Using VASP 6.6.1, the band gap, effective electron mass and effective hole mass were calculated at the PBEsol level for 14 crystals of space group R-3m, and the values are summarised in the following table.

```
crystal       band gap (eV)  electron mass (mₑ)  hole mass (mₑ)
Cs2O                   0.93                0.35            2.31
Ti3Cd2O8               1.73                0.47            1.90
NaLaS2                 2.45                0.62            1.46
Ba3Zr2Nb2O12           2.13                0.52            1.33
NaLaSe2                2.05                0.56            1.14
NaLaTe2                1.38                0.46            0.79
Zr2Hf3O10              3.47                0.91            0.71
Zr4HfO10               3.36                0.81            0.70
Ba2SO                  1.91                0.46            0.67
GaAuS2                 0.53                0.24            0.53
B6Bi                   0.76                0.15            0.47
Rb2KAu3Sb2             1.06                0.29            0.46
Y2Al3N5                0.52                0.34            0.43
Na5CuSb2               0.44                0.47            0.42
```

The band gap and the effective electron mass broadly increase together across the table. The comparison of Rb2KAu3Sb2 with Na5CuSb2 runs counter to this trend. Although Rb2KAu3Sb2 has the larger band gap of the two (1.06 eV against 0.44 eV), its effective electron mass is smaller (0.29 mₑ against 0.47 mₑ).

It is well established that PBEsol tends to underestimate band gaps relative to measurement.